Calculated volume per atom, lattice parameter c, density of states near the Fermi level and density of crystals of space group P6/mmm

Calculations with PBE+SOC in VASP 6.6.1 provided the volume per atom, lattice parameter c, density of states near the Fermi level and density of the 6 crystals of space group P6/mmm in the table.

| crystal | volume per atom (Å³) | c (Å) | DOS within 0.2 eV of the Fermi level (states/eV per atom) | density (g/cm³) |
|---|---|---|---|---|
| YB2 | 12.08 | 3.855 | 0.33 | 5.06 |
| ScB2 | 10.07 | 3.527 | 0.31 | 3.66 |
| LuB2 | 11.20 | 3.701 | 0.30 | 9.71 |
| TiB2 | 8.57 | 3.227 | 0.13 | 4.49 |
| ZrB2 | 10.29 | 3.545 | 0.11 | 6.07 |
| HfB2 | 9.94 | 3.488 | 0.10 | 11.14 |

The two orderings, by lattice parameter c and by volume per atom, are the same for all crystals in the table.